Summary of maximum gap near the Fermi level and change in volume per atom for gallium-doped crystals

Calculated values of maximum gap near the Fermi level and change in volume per atom are given below for 8 gallium-doped crystals. All calculations used r2SCAN+D3(BJ) and were run in VASP.

| crystal | crystal structure | defect | max. gap near the Fermi level (eV) | change in volume (%) |
|---|---|---|---|---|
| HgS | P3_221 | Ga-doped, cell of 24 atoms | 0.358 | -3.488 |
| PtSnSe2S2 | P3m1 | Ga-doped, cell of 24 atoms | 0.604 | -5.042 |
| ZrSnSe2S2 | P3m1 | Ga-doped, cell of 24 atoms | 0.679 | -1.986 |
| Zr2Sn2SeS7 | P3m1 | Ga-doped, cell of 36 atoms | 0.812 | -2.769 |
| InSe | P6_3/mmc | Ga-doped, cell of 32 atoms | 0.907 | -1.126 |
| SnC | P3m1 | Ga-doped, cell of 30 atoms | 1.093 | -1.475 |
| SiS2 | CdI2 type | Ga-doped, cell of 27 atoms | 1.547 | 0.995 |
| GeSiC2 | P-6m2 | Ga-doped, cell of 36 atoms | 1.611 | 0.244 |

- Crystals whose maximum gap near the Fermi level is larger mostly show a larger change in volume per atom as well.
- Compare Ga-doped PtSnSe2S2 with Ga-doped HgS: maximum gap near the Fermi level 0.604 eV against 0.358 eV, change in volume per atom -5.042 % against -3.488 %. Here the larger maximum gap near the Fermi level comes with a smaller change in volume per atom, contrary to the tendency.
- The maximum gap near the Fermi level ranges from 0.358 eV for Ga-doped HgS to 1.611 eV for Ga-doped GeSiC2.
- For the 5 entries that contain sulfur, the mean maximum gap near the Fermi level is 0.800 eV. The remaining entries have a mean of 1.204 eV.